Films that contain germanium: surface energy, electron affinity and minimum direct gap

For 18 films that contain germanium, the table gives the surface energy, electron affinity and minimum direct gap as calculated with r2SCAN in the unnamed plane-wave code.

| crystal | crystal structure | film | surface energy (J/m²) | electron affinity (eV) | minimum direct gap (eV) |
|---|---|---|---|---|---|
| HfGeO4(100) | Cmmm | 16.5 Å | 1.1 | 6.484 | 1.65 |
| ZrGeO4(010) | Cmmm | 16.7 Å | 1.3 | 5.871 | 1.58 |
| Ge3N4(0001) | P6_3/m | 4.7 Å | 2.4 | 5.573 | 0.76 |
| ZnGeO3(10-11) | R-3 | 8.2 Å | 1.5 | 5.044 | 2.39 |
| ZnGeN2(11-20) | R3m | 8.1 Å | 1.3 | 4.931 | 0.62 |
| MgAg2GeTe4(100) | I-42m | 9.5 Å | 0.6 | 4.865 | 0.60 |
| CdGeAsP(11-20) | R3m | 8.1 Å | 0.3 | 4.655 | 0.50 |
| CdGeN2(010) | Pna2_1 | 10.3 Å | 1.6 | 4.571 | 1.46 |
| Ag2HgGeSe4(100) | I-42m | 5.9 Å | 0.4 | 4.486 | 1.45 |
| GeO2(101) | P4_12_12 | 4.1 Å | 0.4 | 4.377 | 4.40 |
| Si3Ge2SnC2(11-20) | P3m1 | 3.6 Å | 0.7 | 3.970 | 1.18 |
| SiGeO4(110) | C222_1 | 5.0 Å | 0.7 | 3.653 | 5.20 |
| Sc2Ge2Te4Se(010) | Cm | 5.8 Å | 0.2 | 3.649 | 1.76 |
| ZrGe2O6(10-11) | P-31m | 12.4 Å | 1.3 | 3.628 | 3.82 |
| MgSc2GeO6(010) | P2_1/c | 8.0 Å | 1.6 | 3.043 | 3.54 |
| MgGeO3(10-11) | R-3 | 12.3 Å | 1.8 | 3.004 | 3.19 |
| ThGeO4(100) | I4_1/amd | 10.9 Å | 0.9 | 2.921 | 4.39 |
| SrGeF6(110) | Fm-3m | 14.9 Å | 0.6 | 2.544 | 5.73 |

In this table, the surface energy and the electron affinity show no clear relation. In the table, Ge3N4(0001) has the highest surface energy, at 2.4 J/m², and Sc2Ge2Te4Se(010) has the lowest surface energy, at 0.2 J/m².